Calculations with r2SCAN in VASP were carried out for 7 crystals of space group I-4m2 that contain sulfur, and the resulting lattice parameter a, minimum direct gap and elastic constant C33 are collected in the table.

```
crystal,a (Å),minimum direct gap (eV),C33 (GPa)
Mg3Se2S,4.135,3.47,66.59
Mg3Be2Se4S,3.880,3.40,100.71
Be4CdSe3S2,3.659,2.67,133.79
Mg4CdSe3S2,4.156,2.65,65.19
Be2Cd3Se4S,3.940,1.50,100.04
Mg3Hg2S5,4.089,1.37,69.44
Cd3Se2S,4.283,1.15,65.90
```

Where a crystal has a higher elastic constant C33 than another, its lattice parameter a is in most cases smaller. An exception is found for Cd3Se2S and Mg4CdSe3S2: Cd3Se2S has the higher elastic constant C33 of the two (65.90 GPa against 65.19 GPa), yet its lattice parameter a is larger (4.283 Å against 4.156 Å). The highest elastic constant C33 in the table is found for Be4CdSe3S2 (133.79 GPa), and the lowest elastic constant C33 for Mg4CdSe3S2 (65.19 GPa).